The following table gives the electron affinity, ionisation energy and energy above the bulk for 6 sheets that contain silver. These values come from PBE+D3(BJ) calculations carried out in Quantum ESPRESSO.

| crystal | form | electron affinity (eV) | ionisation energy (eV) | energy above the bulk (J/m²) |
|---|---|---|---|---|
| CuAgF4 | 2 layers | 6.85 | 6.910 | 0.563 |
| AgSO3F | 2 layers | 4.58 | 6.778 | 0.344 |
| InAgCl4 | single layer | 4.52 | 6.558 | 0.199 |
| AgNO2 | 5 layers | 5.50 | 6.447 | 0.348 |
| AlAgCl4 | single layer | 3.21 | 6.382 | 0.213 |
| AgI | single layer | 3.58 | 5.619 | 0.320 |

Crystals with a higher energy above the bulk tend to have a larger electron affinity as well. AlAgCl4 departs from this trend. Its energy above the bulk is higher than that of InAgCl4 (0.213 J/m² against 0.199 J/m²), yet its electron affinity is smaller (3.21 eV against 4.52 eV). The electron affinity spans from 3.21 eV for AlAgCl4 to 6.85 eV for CuAgF4.